Each row is one of 17 point defects in crystals that contain selenium. The columns give the distance to the site's neighbours, change in volume per atom and maximum gap near the Fermi level. These are calculated values, obtained with HSE06 in the unnamed plane-wave code.

<table>
<tr><th>crystal</th><th>crystal structure</th><th>defect</th><th>mean distance to neighbours (Å)</th><th>change in volume (%)</th><th>max. gap near the Fermi level (eV)</th></tr>
<tr><td>Sn2PbTeSe2</td><td>P2_1</td><td>Au-doped, cell of 24 atoms</td><td>3.13</td><td>-0.855</td><td>0.8</td></tr>
<tr><td>Sr5TeSe4</td><td>I4/m</td><td>S-doped, cell of 40 atoms</td><td>3.11</td><td>-0.526</td><td>2.9</td></tr>
<tr><td>PbSe</td><td>rock salt</td><td>6.25% Na</td><td>3.07</td><td>-1.144</td><td>0.7</td></tr>
<tr><td>Mg3Pb4Se4S3</td><td>R3m</td><td>8.33% Sn</td><td>2.99</td><td>-0.252</td><td>0.7</td></tr>
<tr><td>Sc2Se3</td><td>R-3</td><td>Sn-doped, cell of 40 atoms</td><td>2.81</td><td>0.744</td><td>0.7</td></tr>
<tr><td>ZnSe</td><td>wurtzite</td><td>Ge-doped, cell of 36 atoms</td><td>2.69</td><td>1.851</td><td>1.4</td></tr>
<tr><td>GaCdSbSe</td><td>R3m</td><td>25% Ag</td><td>2.66</td><td>-1.260</td><td>0.8</td></tr>
<tr><td>AlCuSe2</td><td>I-42d</td><td>25% Ag</td><td>2.61</td><td>3.184</td><td>2.2</td></tr>
<tr><td>SrYCuSe3</td><td>Cmcm</td><td>16.7% Pd</td><td>2.58</td><td>-0.065</td><td>1.7</td></tr>
<tr><td>Ga2TeSe2</td><td>I4_1md</td><td>Zn-doped, cell of 40 atoms</td><td>2.53</td><td>0.578</td><td>2.2</td></tr>
<tr><td>MgSe</td><td>wurtzite</td><td>6.25% S</td><td>2.48</td><td>-0.945</td><td>3.7</td></tr>
<tr><td>BaAl2Se2S2</td><td>Cccm</td><td>25% As</td><td>2.46</td><td>0.528</td><td>2.2</td></tr>
<tr><td>In2Ag2Se3S</td><td>C2</td><td>Zn-doped, cell of 32 atoms</td><td>2.45</td><td>-1.873</td><td>1.1</td></tr>
<tr><td>GaCuSe2</td><td>I-42d</td><td>W-doped, cell of 40 atoms</td><td>2.43</td><td>1.785</td><td>0.6</td></tr>
<tr><td>InCuSe2</td><td>I-42d</td><td>25% W</td><td>2.41</td><td>4.539</td><td>0.2</td></tr>
<tr><td>ZnCu2SiSe4</td><td>Pmn2_1</td><td>Ge-doped, cell of 32 atoms</td><td>2.38</td><td>0.741</td><td>1.5</td></tr>
<tr><td>SrCuSeF</td><td>P4/nmm</td><td>12.5% Na</td><td>2.35</td><td>-0.021</td><td>2.3</td></tr>
</table>

MgSe with 6.25% S has the largest maximum gap near the Fermi level in the table, 3.7 eV. InCuSe2 with 25% W has the smallest maximum gap near the Fermi level, 0.2 eV. Knowing the change in volume per atom of a crystal here does not help predict its maximum gap near the Fermi level. Mean maximum gap near the Fermi level: 2.3 eV for the 3 crystals that contain strontium, 1.3 eV for the others.